Crystals that contain antimony: calculated density and mean nearest-neighbour distance

I calculated the density and mean nearest-neighbour distance of 16 crystals that contain antimony with PBE, using VASP 6.6.1, and collect the results in the table below.

<table>
<tr><th>crystal</th><th>structure</th><th>density (g/cm³)</th><th>mean nearest-neighbour distance (Å)</th></tr>
<tr><td>NiSbO3</td><td>P4mm</td><td>6.580</td><td>1.9790</td></tr>
<tr><td>Al5GaSb3As2P</td><td>Pm</td><td>3.959</td><td>2.5259</td></tr>
<tr><td>CoNiSb2</td><td>P4mm</td><td>8.676</td><td>2.5503</td></tr>
<tr><td>Ga5Sb3As2</td><td>R3m</td><td>5.216</td><td>2.5775</td></tr>
<tr><td>Ga2In2SbAs3</td><td>Pm</td><td>5.273</td><td>2.5786</td></tr>
<tr><td>Ni3Sn3Sb</td><td>Cm</td><td>8.406</td><td>2.6111</td></tr>
<tr><td>HfZnSb2</td><td>R3m</td><td>6.294</td><td>2.7295</td></tr>
<tr><td>Al2Ga3In5Sb10</td><td>Pm</td><td>5.126</td><td>2.7487</td></tr>
<tr><td>InNi2Sb</td><td>P4/mmm</td><td>8.905</td><td>2.7790</td></tr>
<tr><td>AlIn4Sb5</td><td>I-4</td><td>5.177</td><td>2.7864</td></tr>
<tr><td>CuAu2Sb2</td><td>I4/mmm</td><td>10.407</td><td>2.9016</td></tr>
<tr><td>K2Cd2SbP</td><td>P3m1</td><td>3.496</td><td>2.9377</td></tr>
<tr><td>Al2AgSn2Sb</td><td>P-6m2</td><td>6.244</td><td>2.9380</td></tr>
<tr><td>NaScBi2Sb2</td><td>Pm</td><td>7.155</td><td>3.1498</td></tr>
<tr><td>PbSb</td><td>rock salt</td><td>8.415</td><td>3.1899</td></tr>
<tr><td>Ba4BiSb</td><td>Cmmm</td><td>5.355</td><td>3.6034</td></tr>
</table>

Knowing the density of a crystal here gives no clear indication of its mean nearest-neighbour distance. With densities of 5.273 g/cm³ and 5.355 g/cm³, Ga2In2SbAs3 and Ba4BiSb are almost alike in this respect. Their mean nearest-neighbour distances, however, are distinctly different: 2.5786 Å and 3.6034 Å.

The density ranges from 3.496 g/cm³ for K2Cd2SbP to 10.407 g/cm³ for CuAu2Sb2. The mean density is 4.894 g/cm³ among the 4 crystals that contain gallium and 7.093 g/cm³ among those that do not. These calculations leave open whether each crystal can be made. Some of the structures exist only on paper.